**Computed values for crystals that contain silicon: volume per atom, effective electron mass and effective hole mass**

This table collects the calculated volume per atom, effective electron mass and effective hole mass of 6 crystals that contain silicon. All values come from PBEsol calculations carried out in SIESTA 5.4.2.

```
crystal    structure  volume per atom (Å³)  electron mass (mₑ)  hole mass (mₑ)
Si3N4           P31c                  10.6                 0.7             1.3
MgHfSi2O7         C2                  11.4                 0.6             2.3
SiSn3O8         P3m1                  25.9                 0.4             2.9
ZrSi2SnO8       Immm                  10.3                 0.3             1.6
HfSiSn2O8        P-1                  10.3                 0.3             3.0
Si5Sn3         P-43m                  25.4                 0.2             0.1
```

Within this set of crystals, the volume per atom cannot be read off from the effective hole mass.